LDA calculations in SIESTA give the minimum direct gap, electron affinity and ionisation energy shown below for 15 films that contain oxygen. These calculations use structures relaxed with PBEsol.

```json
[
  {"crystal": "LiNbO3(11-20)", "crystal structure": "R3c", "film": "10.3 Å", "minimum direct gap (eV)": 3.003, "electron affinity (eV)": 4.2, "ionisation energy (eV)": 7.16},
  {"crystal": "AlGaHgO4(11-20)", "crystal structure": "R3m", "film": "7.8 Å", "minimum direct gap (eV)": 1.244, "electron affinity (eV)": 5.6, "ionisation energy (eV)": 6.82},
  {"crystal": "TiGeO4(010)", "crystal structure": "Cmmm", "film": "12.9 Å", "minimum direct gap (eV)": 1.229, "electron affinity (eV)": 6.7, "ionisation energy (eV)": 7.94},
  {"crystal": "HfPbO3(001)", "crystal structure": "Pnma", "film": "5.8 Å", "minimum direct gap (eV)": 3.567, "electron affinity (eV)": 2.0, "ionisation energy (eV)": 5.56},
  {"crystal": "ScInO3(0001)", "crystal structure": "R-3", "film": "9.6 Å", "minimum direct gap (eV)": 3.017, "electron affinity (eV)": 3.8, "ionisation energy (eV)": 6.79},
  {"crystal": "LiTaO3(100)", "crystal structure": "Cmcm", "film": "6.6 Å", "minimum direct gap (eV)": 4.149, "electron affinity (eV)": 4.0, "ionisation energy (eV)": 8.10},
  {"crystal": "AuBiO3(010)", "crystal structure": "Ama2", "film": "19.8 Å", "minimum direct gap (eV)": 0.771, "electron affinity (eV)": 5.1, "ionisation energy (eV)": 5.69},
  {"crystal": "HfZn2SnO6(010)", "crystal structure": "P2_1/c", "film": "5.4 Å", "minimum direct gap (eV)": 1.701, "electron affinity (eV)": 4.7, "ionisation energy (eV)": 6.38},
  {"crystal": "GaInO3(0001)", "crystal structure": "R-3", "film": "9.4 Å", "minimum direct gap (eV)": 1.938, "electron affinity (eV)": 4.8, "ionisation energy (eV)": 6.76},
  {"crystal": "Cd2SnO4(010)", "crystal structure": "Pbam", "film": "14.9 Å", "minimum direct gap (eV)": 0.508, "electron affinity (eV)": 5.7, "ionisation energy (eV)": 6.18},
  {"crystal": "Li3Al2GaO6(100)", "crystal structure": "C2/m", "film": "13.0 Å", "minimum direct gap (eV)": 2.432, "electron affinity (eV)": 2.9, "ionisation energy (eV)": 5.34},
  {"crystal": "MgZnCd2O4(11-20)", "crystal structure": "P3m1", "film": "5.1 Å", "minimum direct gap (eV)": 1.169, "electron affinity (eV)": 4.5, "ionisation energy (eV)": 5.68},
  {"crystal": "SiO2(010)", "crystal structure": "Cc", "film": "8.7 Å", "minimum direct gap (eV)": 1.617, "electron affinity (eV)": 5.2, "ionisation energy (eV)": 6.86},
  {"crystal": "SiGeN2O(010)", "crystal structure": "Cc", "film": "8.5 Å", "minimum direct gap (eV)": 2.385, "electron affinity (eV)": 4.4, "ionisation energy (eV)": 6.77},
  {"crystal": "RbAuO(110)", "crystal structure": "I4/mmm", "film": "14.0 Å", "minimum direct gap (eV)": 1.569, "electron affinity (eV)": 1.9, "ionisation energy (eV)": 3.40}
]
```

Where the minimum direct gap is larger, the electron affinity is usually smaller. Compared with RbAuO(110), LiNbO3(11-20) has a larger minimum direct gap (3.003 eV, 1.569 eV) and still a larger electron affinity (4.2 eV, 1.9 eV). Averaged over the 3 crystals that contain lithium, the minimum direct gap is 3.195 eV. For the rest it is 1.726 eV.